### Crystals of space group I4/mcm that contain tellurium compared by lattice parameter a and minimum direct gap

For 9 crystals of space group I4/mcm that contain tellurium we calculated the lattice parameter a and minimum direct gap with r2SCAN, using VASP 6.6.1. The results are collected in the table below.

```json
[
  {"crystal": "Tl4PbTe3", "a (Å)": 8.961, "minimum direct gap (eV)": 0.458},
  {"crystal": "LiGaTe2", "a (Å)": 8.024, "minimum direct gap (eV)": 0.452},
  {"crystal": "SrTe2", "a (Å)": 7.068, "minimum direct gap (eV)": 1.623},
  {"crystal": "YTlTe2", "a (Å)": 8.565, "minimum direct gap (eV)": 1.462},
  {"crystal": "RbInTe2", "a (Å)": 8.963, "minimum direct gap (eV)": 1.719},
  {"crystal": "BaTe2", "a (Å)": 7.250, "minimum direct gap (eV)": 1.511},
  {"crystal": "ZnPbTe2", "a (Å)": 8.024, "minimum direct gap (eV)": 0.355},
  {"crystal": "InTe", "a (Å)": 8.601, "minimum direct gap (eV)": 0.247},
  {"crystal": "GaTlTe2", "a (Å)": 8.586, "minimum direct gap (eV)": 0.881}
]
```

Of the crystals listed, RbInTe2 has the largest lattice parameter a (8.963 Å) and SrTe2 has the smallest lattice parameter a (7.068 Å). No clear trend links lattice parameter a to minimum direct gap in this set of crystals. Compare Tl4PbTe3 (lattice parameter an 8.961 Å) with RbInTe2 (lattice parameter an 8.963 Å). The lattice parameter a is nearly the same, yet the minimum direct gap is 0.458 eV in one case and 1.719 eV in the other. For the 3 crystals that contain thallium, the mean lattice parameter a comes to 8.704 Å. For all others it comes to 7.988 Å.